### Crystals of four elements: volume per atom and effective electron mass

Using VASP with PBE, we calculated the volume per atom and effective electron mass of 12 crystals of four elements. The table summarises these values.

```
crystal	structure	volume per atom (Å³)	electron mass (mₑ)
MgZnW2O8	P2	11.4	1.7
Sc2GaInN4	Pmm2	11.5	0.4
LuYSi2O7	C2/m	13.0	0.5
Li2PdP2O7	Imma	13.0	3.4
Ba2SrTi3O9	Pm	13.1	0.8
YScIn2N4	Fmmm	13.1	0.2
LaYNb2O8	P2	13.2	1.9
CaLaScO4	I4mm	14.4	0.8
BaZr2PbO6	Amm2	15.1	0.7
Mg6AlB3S12	Pm	19.2	1.2
BaSrCl2F2	Imma	22.3	0.6
Cd10TeSe8S	C222	30.0	0.1
```

Among these crystals, Cd10TeSe8S has the largest volume per atom, at 30.0 Å³, and MgZnW2O8 the smallest volume per atom, at 11.4 Å³. Knowing the effective electron mass of a crystal here tells us little about its volume per atom. The mean volume per atom is 13.3 Å³ among the 7 crystals that contain oxygen and 19.2 Å³ among the rest.

One known feature of PBE is that its volumes are usually slightly larger than measured. The densities are therefore slightly too low.